Results for point defects in crystals that contain antimony: maximum gap near the Fermi level, outward shift of the neighbours and maximum shift of a host atom

The maximum gap near the Fermi level, outward shift of the neighbours and maximum shift of a host atom in the following table are calculated values. They were obtained with PBEsol in GPAW 26.7.0 for 6 point defects in crystals that contain antimony.

```
crystal        crystal structure                                                              defect  max. gap near the Fermi level (eV)  mean outward shift of neighbours (Å)  max. shift of a host atom (Å)
Al3Tl3SbAs2P3               P31m          As-on-Tl antisite (next to 1 As and 3 P), cell of 36 atoms                                0.33                                 -0.06                            0.1
BiSbTe2S                       –  Sb-on-Te antisite (next to 1 Bi and 2 Sb), sheet, cell of 20 atoms                                0.63                                 -0.08                            0.2
NbFeSb              half-Heusler                                 Sb-on-Fe antisite, cell of 24 atoms                                0.43                                  0.19                            0.2
AlGaSbAs                     R3m                                 Al-on-Ga antisite, cell of 28 atoms                                0.43                                  0.00                            0.0
TiCdSb2S6                     R3                          Sb vacancy (site 2 of 2), cell of 29 atoms                                0.62                                  0.02                            0.2
GeSb2Te2Se2                    –                  Sb vacancy (next to 6 Te), sheet, cell of 27 atoms                                0.67                                 -0.14                            0.5
```

If you compare the maximum gap near the Fermi level and the maximum shift of a host atom column, you will see that a larger maximum gap near the Fermi level mostly goes with a larger maximum shift of a host atom. The Al-on-Ga antisite in AlGaSbAs and the As-on-Tl antisite in Al3Tl3SbAs2P3 go against this tendency. The maximum gap near the Fermi level is 0.43 eV for the Al-on-Ga antisite in AlGaSbAs and 0.33 eV for the As-on-Tl antisite in Al3Tl3SbAs2P3, so it is larger for the Al-on-Ga antisite in AlGaSbAs, but the maximum shift of a host atom of the Al-on-Ga antisite in AlGaSbAs is smaller: 0.0 Å compared with 0.1 Å.